Point defects in crystals that contain oxygen: defect formation energy, density of states near the Fermi level, maximum shift of a host atom and outward shift of the neighbours

This table contains the defect formation energy, density of states near the Fermi level, maximum shift of a host atom and outward shift of the neighbours of 10 point defects in crystals that contain oxygen. All values were obtained from calculations with r2SCAN in the unnamed plane-wave code.

| crystal | crystal structure | defect | defect formation energy (eV) | DOS within 0.4 eV of the Fermi level (states/eV per atom) | max. shift of a host atom (Å) | mean outward shift of neighbours (Å) |
|---|---|---|---|---|---|---|
| LiNiP2O7 | C2 | O vacancy (site 2 of 4), cell of 32 atoms | 0.7 | 0.166 | 1.2 | 1.13 |
| Ag5Pb2O6 | P-31m | Pb-on-Ag antisite (3-fold site), cell of 26 atoms | -0.4 | 0.151 | 0.5 | -0.08 |
| IrBiO4 | C2/c | Ir-on-Bi antisite, cell of 36 atoms | 3.0 | 0.511 | 0.3 | -0.05 |
| Ba2Cu3O5 | Cmmm | Cu vacancy (site 2 of 2), cell of 49 atoms | 1.3 | 0.262 | 0.3 | 0.21 |
| IrWO5 | Amm2 | O vacancy (next to 2 Ir and 1 W), cell of 27 atoms | 2.6 | 0.284 | 0.2 | -0.16 |
| Mg2BiO4 | spinel | O vacancy, cell of 27 atoms | 1.2 | 0.195 | 0.2 | 0.12 |
| IrO2 | P4_2/mnm | O vacancy, cell of 23 atoms | 3.7 | 0.465 | 0.2 | -0.14 |
| Ba2CuHgO4 | P4/mmm | Ba vacancy, cell of 31 atoms | 7.3 | 0.227 | 0.2 | 0.17 |
| Cu6SnO8 | Fm-3m | Cu vacancy, cell of 29 atoms | 1.6 | 0.420 | 0.2 | 0.19 |
| CdO | rock salt | O vacancy, cell of 31 atoms | 0.8 | 0.021 | 0.0 | -0.02 |

The defect formation energy ranges from -0.4 eV for the Pb-on-Ag antisite in Ag5Pb2O6 to 7.3 eV for the Ba vacancy in Ba2CuHgO4. As a general tendency, rather than a rule, the crystals with a higher defect formation energy are also those with a higher density of states near the Fermi level. The tendency does not hold for the Ba vacancy in Ba2CuHgO4 and the Cu vacancy in Cu6SnO8. The defect formation energy is 7.3 eV for the Ba vacancy in Ba2CuHgO4 and 1.6 eV for the Cu vacancy in Cu6SnO8, but the density of states near the Fermi level of the Ba vacancy in Ba2CuHgO4, 0.227 states/eV per atom, is lower than the 0.420 states/eV per atom of the Cu vacancy in Cu6SnO8.

The defect energies refer to neutral defects, with atoms exchanged with the pure elements.